## Table of bulk modulus, minimum optical phonon frequency and elastic constant C44, crystals that contain selenium

11 crystals that contain selenium are listed below with their bulk modulus, minimum optical phonon frequency and elastic constant C44. All values were calculated with PET-OMat-S in UPET.

```
crystal	structure	bulk modulus (GPa)	min. optical phonon at Γ (cm⁻¹)	C44 (GPa)
Al3CuAs2Se2	P-4m2	65.3	61	44.24
Zn2Be2Te2SeS	P3m1	54.7	37	25.89
In4CdP4Se	R3m	55.2	32	23.45
Hg5Se3S2	I-4m2	42.8	21	22.55
RbBiSe2	R-3m	31.4	50	19.78
Cr2TeSe	P-3m1	58.4	52	19.55
Sn2PbTe2Se	P3m1	29.1	33	17.30
MgZn3Cd3Se7	R3m	47.9	22	16.54
Cd5Hg3SeS7	R3m	50.2	17	14.78
Cd6TeSeS4	P3m1	47.3	21	13.50
KLaSn2Se6	P4/mmm	42.9	-53	8.11
```

Of all entries, Al3CuAs2Se2 shows the highest elastic constant C44 (44.24 GPa) and KLaSn2Se6 the lowest elastic constant C44 (8.11 GPa). In most cases, the elastic constant C44 is higher where the minimum optical phonon frequency is higher. Compare Cr2TeSe and In4CdP4Se: minimum optical phonon frequency 52 cm⁻¹ against 32 cm⁻¹, elastic constant C44 19.55 GPa against 23.45 GPa. Despite the higher minimum optical phonon frequency, Cr2TeSe has the lower elastic constant C44. Sn2PbTe2Se compared with Hg5Se3S2 is an exception too. Although the minimum optical phonon frequency of Sn2PbTe2Se is higher (33 cm⁻¹ against 21 cm⁻¹), its elastic constant C44 is lower: 17.30 GPa against 22.55 GPa. Phonon table: negative values mark imaginary frequencies. Any imaginary frequency indicates that the structure is not stable in this arrangement. Not all crystals here are known to be makeable. Some exist only as calculated structures.